Films with (11-20) faces: band gap, electron affinity, surface energy and ionisation energy

For each of 15 films with (11-20) faces, the table gives band gap, electron affinity, surface energy and ionisation energy. Values are results of PBE calculations carried out with GPAW.

| crystal | crystal structure | film | band gap (eV) | electron affinity (eV) | surface energy (J/m²) | ionisation energy (eV) |
|---|---|---|---|---|---|---|
| LaTiTaO6(11-20) | P312 | 10.5 Å | 2.882 | 3.8 | 0.85 | 6.720 |
| Ga2SbAs(11-20) | R3m | 4.2 Å | 1.215 | 3.8 | 0.36 | 5.045 |
| AlIn2As2P(11-20) | P3m1 | 8.4 Å | 1.222 | 3.9 | 0.54 | 5.171 |
| CaHCl(11-20) | P6_3/mmc | 3.8 Å | 3.093 | 2.5 | 0.34 | 5.604 |
| CdSnTeSe(11-20) | R3m | 4.3 Å | 1.729 | 3.4 | 0.08 | 5.123 |
| HgCdTe2(11-20) | P3m1 | 11.7 Å | 0.922 | 4.3 | 0.13 | 5.194 |
| GaSb(11-20) | wurtzite | 4.4 Å | 1.352 | 3.8 | 0.34 | 5.107 |
| In2SbAs(11-20) | R3m | 9.1 Å | 0.672 | 4.1 | 0.36 | 4.728 |
| MgCdSeS(11-20) | P3m1 | 4.2 Å | 2.715 | 3.5 | 0.30 | 6.261 |
| InCuSe2(11-20) | R3m | 8.3 Å | 0.264 | 4.6 | 0.26 | 4.814 |
| LiGaTe2(11-20) | R3m | 11.0 Å | 0.676 | 4.5 | 0.15 | 5.215 |
| AlGa3SbAs3(11-20) | P3m1 | 10.3 Å | 0.962 | 4.0 | 0.45 | 4.913 |
| MgTe(11-20) | wurtzite | 6.9 Å | 2.659 | 3.1 | 0.31 | 5.777 |
| SiC(11-20) | P-6m2 | 7.7 Å | 0.900 | 4.3 | 1.74 | 5.240 |
| MgZnO2(11-20) | P3m1 | 4.9 Å | 2.204 | 3.5 | 1.13 | 5.703 |

Of the crystals listed, LaTiTaO6(11-20) has the highest ionisation energy, at 6.720 eV, and In2SbAs(11-20) the lowest, at 4.728 eV. The band gap and the ionisation energy broadly rise together: a larger band gap usually comes with a higher ionisation energy. The tendency does not hold for GaSb(11-20) compared with SiC(11-20). With a larger band gap (1.352 eV, against 0.900 eV for SiC(11-20)), GaSb(11-20) has a lower ionisation energy, 5.107 eV against 5.240 eV. The 3 crystals that contain magnesium have a mean ionisation energy of 5.914 eV. For the others the mean is 5.239 eV.